## Crystals that contain tin, calculated effective electron mass and band gap

The effective electron mass and band gap of 7 crystals that contain tin were calculated with r2SCAN, using VASP, and are given in the table. Geometries come from an earlier relaxation with LDA. Mean atomic mass is taken from the formula alone.

| crystal | mean atomic mass (u) | electron mass (mₑ) | band gap (eV) |
|---|---|---|---|
| Ge2SnO6 (C222) | 40 | 0.41 | 3.4 |
| Sr2ZrSnS2O4 (I4/m) | 51 | 0.39 | 3.4 |
| ZrGe2SnO6 (P4/mmm) | 45 | 0.31 | 2.0 |
| K2SnCl6 (Fm-3m) | 46 | 0.41 | 2.8 |
| Ca2ZrSnO6 (P4/mmm) | 39 | 0.38 | 4.5 |
| SrSnS2 (P2_1/c) | 68 | 0.31 | 1.3 |
| BaCaSn2O6 (P4/mmm) | 51 | 0.25 | 2.5 |

The largest band gap belongs to Ca2ZrSnO6 (4.5 eV), the smallest band gap to SrSnS2 (1.3 eV). On the whole, mean atomic mass runs against band gap: the larger the band gap, the lower the mean atomic mass, with exceptions. Sr2ZrSnS2O4 and ZrGe2SnO6 go against this: Sr2ZrSnS2O4 has the larger band gap (3.4 eV against 2.0 eV) but the higher mean atomic mass (51 u against 45 u).

Calculations like these say nothing on whether all the crystals can be made. Some of them exist only on paper.